## Computed maximum atomic spin moment and gap between filled and empty levels for cobalt-doped crystals that contain oxygen

What follows are the calculated maximum atomic spin moment and gap between filled and empty levels of 7 cobalt-doped crystals that contain oxygen. The method was HSE06, and the program was VASP 6.6.1. Before these calculations, the structures had already been relaxed with r2SCAN.

| crystal | crystal structure | defect | max. spin moment of an atom (μB) | gap between filled and empty levels (eV) |
|---|---|---|---|---|
| GeO2 | rutile | Co-doped, cell of 24 atoms | 0.972 | 1.74 |
| SnO2 | P4_2/mnm | Co-doped, cell of 24 atoms | 1.142 | 1.54 |
| Ba6Ni5O15 | R32 | Co-doped, cell of 26 atoms | 1.884 | 1.73 |
| Bi2SeO2 | I4/mmm | Co-doped, cell of 25 atoms | 1.898 | 1.17 |
| BaCu2O2 | I4_1/amd | Co-doped, cell of 30 atoms | 1.997 | 1.80 |
| ZnO | zinc blende | Co-doped, cell of 32 atoms | 2.659 | 1.94 |
| MgO | rock salt | Co-doped, cell of 54 atoms | 2.685 | 3.66 |

Of all the crystals here, Co-doped MgO has the largest maximum atomic spin moment, at 2.685 μB. Co-doped GeO2 has the smallest, at 0.972 μB. In most cases, the crystals with the larger maximum atomic spin moment also show the larger gap between filled and empty levels. Co-doped Bi2SeO2 and Co-doped GeO2 break the pattern. The maximum atomic spin moment of Co-doped Bi2SeO2, 1.898 μB, is larger than the 0.972 μB of Co-doped GeO2. Even so, its gap between filled and empty levels is smaller: 1.17 eV against 1.74 eV. The maximum atomic spin moment of Co-doped ZnO is 2.659 μB, and that of Co-doped MgO is 2.685 μB. These are nearly the same. The gap between filled and empty levels, 1.94 eV against 3.66 eV, is clearly not.